Crystals of space group C222 that contain tellurium: calculated formation energy, mean nearest-neighbour distance, density and band gap

The following data cover 13 crystals of space group C222 that contain tellurium. For each crystal they give the formation energy, mean nearest-neighbour distance, density and band gap, calculated with PBE in VASP.

| crystal | formation energy (eV/atom) | mean nearest-neighbour distance (Å) | density (g/cm³) | band gap (eV) |
|---|---|---|---|---|
| MgZnCd3Te4Se | −0.5643 | 2.7267 | 5.1 | 0.87 |
| Sn2Te6C | 0.4259 | 2.4959 | 4.2 | 0.00 |
| Zn5Te2SeS2 | −0.6084 | 2.4791 | 4.9 | 0.96 |
| ZnCd3PbTe4Se | −0.4027 | 2.7719 | 5.6 | 0.26 |
| ZnCd3HgTe4Se | −0.4213 | 2.7325 | 5.9 | 0.23 |
| Hg6Te4SeS | −0.1495 | 2.7651 | 7.4 | 0.00 |
| Zn6Te4SeS | −0.5285 | 2.5471 | 5.2 | 0.95 |
| Cd6Te4SeS | −0.4956 | 2.7415 | 5.4 | 0.47 |
| Ge2BiSb3Te8 | −0.0177 | 3.0391 | 6.3 | 0.00 |
| Sc3Ge2SbTe4Se4 | −0.7336 | 2.8187 | 5.2 | 0.29 |
| ScGe2Sb3Te4Se4 | −0.2704 | 2.8695 | 5.6 | 0.00 |
| Mg6Te4SeS | −1.0026 | 2.6679 | 3.4 | 2.06 |
| Sc4GeSnTe8 | −0.8271 | 2.9121 | 5.4 | 0.28 |

In the series Zn6Te4SeS 0.95 eV, Cd6Te4SeS 0.47 eV, Hg6Te4SeS 0.00 eV, one element moves down a group while the rest stays fixed. The band gap falls at every step. The data show a tendency for the formation energy and the band gap to move in opposite directions. A crystal with a higher formation energy mostly has a smaller band gap. Zn6Te4SeS runs against this tendency when compared with Sc4GeSnTe8. Its formation energy is higher, with −0.5285 eV/atom as opposed to −0.8271 eV/atom. Its band gap, however, is larger, with 0.95 eV as opposed to 0.28 eV.

Compared with measurement, PBE usually yields slightly larger volumes. This makes the densities slightly too low.